Computed volume per atom, maximum atomic spin moment and density of states near the Fermi level of crystals of space group F-43m

Below you will find volume per atom, maximum atomic spin moment and density of states near the Fermi level of 7 crystals of space group F-43m. The numbers come from PBE calculations run in VASP.

\begin{tabular}{lrrr}
\hline
crystal & volume per atom (Å³) & max. spin moment of an atom (μB) & DOS within 0.2 eV of the Fermi level (states/eV per atom) \\
\hline
LaLuCrGa6 & 19.482 & 2.14 & 0.444 \\
Co2AgSn & 15.208 & 1.61 & 1.367 \\
ScVIr6B & 14.080 & 0.59 & 0.549 \\
TiCrCo4 & 12.068 & 2.60 & 1.472 \\
CoCu2Au & 13.494 & 1.70 & 1.453 \\
GaNiPtRe & 14.329 & 0.76 & 1.126 \\
CrCoIrPb & 15.631 & 2.71 & 0.706 \\
\hline
\end{tabular}

The density of states near the Fermi level is highest for TiCrCo4, at 1.472 states/eV per atom, and lowest for LaLuCrGa6, at 0.444 states/eV per atom. In most cases a larger volume per atom goes along with a lower density of states near the Fermi level. The trend breaks for Co2AgSn and ScVIr6B. With 15.208 Å³ against 14.080 Å³, the volume per atom of Co2AgSn is larger, while its density of states near the Fermi level of 1.367 states/eV per atom is higher than the 0.549 states/eV per atom of ScVIr6B. Taking the 4 crystals that contain cobalt as one group, their mean density of states near the Fermi level is 1.250 states/eV per atom, while the rest of the table averages 0.706 states/eV per atom.